## Crystals that contain manganese: maximum atomic spin moment and band gap

This report covers 8 crystals that contain manganese. Their maximum atomic spin moment and band gap were obtained from r2SCAN+rVV10 calculations carried out with VASP. We did not relax the structures with the same method. They had been relaxed with rev-vdW-DF2 before these calculations. Unlike the other columns, the mean atomic mass needs no calculation. It follows from the formula.

| crystal | max. spin moment of an atom (μB) | mean atomic mass (u) | band gap (eV) |
|---|---|---|---|
| MnH2O2 (C2/m) | 4.6 | 18 | 1.57 |
| Mn2P2CO2 (C2/m) | 3.7 | 31 | 0.00 |
| MnSeO4 (Pnma) | 4.5 | 33 | 0.60 |
| MnPS3 (C2/m) | 4.4 | 36 | 1.71 |
| MnNiSb2S6 (C2) | 3.0 | 55 | 0.00 |
| MnBiO3 (C2/m) | 2.9 | 62 | 0.00 |
| MnNiI2Cl2 (Cm) | 4.5 | 73 | 0.75 |
| MnPTe3 (C2/m) | 3.3 | 94 | 0.00 |

If you compare two crystals from the table, the one with the larger maximum atomic spin moment usually also has the larger band gap. The tendency does not hold for MnSeO4 and MnPS3. The maximum atomic spin moment of MnSeO4 is larger, 4.5 μB compared with 4.4 μB, but its band gap, 0.60 eV, is smaller than that of MnPS3, 1.71 eV.